We calculated defect formation energy and gap between filled and empty levels for 10 point defects in crystals that contain silicon. The method was PBEsol. The program was VASP. The results are listed below.

| crystal | crystal structure | defect | defect formation energy (eV) | gap between filled and empty levels (eV) |
|---|---|---|---|---|
| Si3Sn | P-3m1 | Sn vacancy, cell of 31 atoms | 1.52 | 0.00 |
| Li4Mg2SiSn | Cmm2 | Li vacancy (site 1 of 5), cell of 31 atoms | 0.22 | 0.00 |
| Ge2SiN4 | P2_1/m | Ge vacancy (site 2 of 2), cell of 27 atoms | 9.60 | 0.00 |
| Mg2SiSnN4 | I-4 | Mg vacancy (site 1 of 2), cell of 31 atoms | 6.63 | 0.00 |
| Si9Ge | Cm | Si interstitial, cell of 31 atoms | 3.26 | 0.00 |
| SiGe2Sn | I-42d | Si-on-Ge antisite, −3% biaxial strain in the (001) plane, cell of 32 atoms | 0.06 | 0.24 |
| Si4SnC5 | I-4m2 | Si-on-C antisite (site 2 of 3), cell of 50 atoms | 3.08 | 0.85 |
| SiGeSn2O8 | Pm | O vacancy (site 2 of 8), cell of 47 atoms | 4.70 | 1.04 |
| SiC | P6_3mc | C-on-Si antisite (site 2 of 3), cell of 48 atoms | 3.22 | 1.72 |
| MgZnSi2N4 | Pc | Zn-on-Mg antisite, cell of 32 atoms | 1.60 | 3.43 |

The Si interstitial in Si9Ge and the C-on-Si antisite in SiC share almost the same defect formation energy: 3.26 eV against 3.22 eV. Their gap between filled and empty levels differs clearly: 0.00 eV against 1.72 eV. No clear trend links defect formation energy and gap between filled and empty levels in these data.